# Table of isotopically pure lattice thermal conductivity at 300 K and mean nearest-neighbour distance for crystals with the antifluorite structure

Listed below are 11 crystals with the antifluorite structure with their isotopically pure lattice thermal conductivity at 300 K and mean nearest-neighbour distance. All values were computed with PET-MAD-S 1.6 using UPET 0.3.1.

| crystal | lattice thermal conductivity at 300 K, single isotopes (W/(m K)) | mean nearest-neighbour distance (Å) |
|---|---|---|
| Rb2Te | 2.0 | 3.6895 |
| Sr2Si | 6.8 | 3.2927 |
| K2S | 4.0 | 3.1984 |
| Na2Te | 3.7 | 3.1465 |
| Ca2Si | 8.8 | 3.0974 |
| Na2S | 7.4 | 2.8187 |
| Li2Te | 9.5 | 2.8126 |
| Li2Se | 12.4 | 2.5915 |
| Li2S | 14.8 | 2.4635 |
| Na2O | 9.7 | 2.3770 |
| Li2O | 28.5 | 1.9799 |

The mean nearest-neighbour distance is largest for Rb2Te and smallest for Li2O, at 3.6895 Å and 1.9799 Å respectively. The table shows a broad inverse relation between isotopically pure lattice thermal conductivity at 300 K and mean nearest-neighbour distance: a higher isotopically pure lattice thermal conductivity at 300 K usually accompanies a smaller mean nearest-neighbour distance. Counter to this, Sr2Si combines a higher isotopically pure lattice thermal conductivity at 300 K than Na2Te (6.8 W/(m K) against 3.7 W/(m K)) with a larger mean nearest-neighbour distance (3.2927 Å against 3.1465 Å). Down the group, the mean nearest-neighbour distance increases at each step: Li2S 2.4635 Å, Na2S 2.8187 Å, K2S 3.1984 Å.